The table lists the density of states near the Fermi level and density of 13 crystals that contain platinum, as calculated with LDA in GPAW. Values of mean atomic mass are taken from the formula and were not calculated.

| crystal | mean atomic mass (u) | DOS within 0.2 eV of the Fermi level (states/eV per atom) | density (g/cm³) |
|---|---|---|---|
| InPt3 (Cu3Au type) | 175.01 | 0.72 | 18.7 |
| CdPt (P4/mmm) | 153.75 | 0.26 | 15.8 |
| MnPtSb (half-Heusler) | 123.93 | 0.25 | 11.0 |
| Pt4Si3Ge (R3m) | 117.15 | 0.24 | 13.2 |
| AlPt (P2_13) | 111.03 | 0.21 | 13.0 |
| PtRhSi (half-Heusler) | 108.69 | 0.32 | 12.5 |
| Li3ZnPt3Sn (Pmm2) | 98.77 | 0.40 | 11.5 |
| Co3Pt (Cu3Au type) | 92.97 | 1.27 | 13.6 |
| MnFeNi4Pt2 (Pmmm) | 91.96 | 0.93 | 13.1 |
| LaNiPtSi2 (I4mm) | 89.77 | 0.43 | 8.9 |
| Cu3PtAs2 (P-4m2) | 89.26 | 0.37 | 10.4 |
| Ni2PtRuSi4 (Pm) | 65.73 | 0.29 | 8.5 |
| LiAl2Pt (Heusler) | 64.00 | 0.24 | 7.9 |

Crystals with a higher density mostly have a higher mean atomic mass as well. One exception is given by Co3Pt and MnPtSb, with values of density of 13.6 g/cm³ and 11.0 g/cm³ and values of mean atomic mass of 92.97 u and 123.93 u. Here the crystal with the higher density, Co3Pt, has the lower mean atomic mass.

The heavier atoms of MnPtSb are outweighed by the room they take up, with a volume per atom of 18.734 Å³ against 11.390 Å³ for Co3Pt. As density is mean atomic mass over volume per atom, MnPtSb is the less dense of the two. The mean density is 10.2 g/cm³ for the 3 crystals that contain nickel and 12.8 g/cm³ for all others.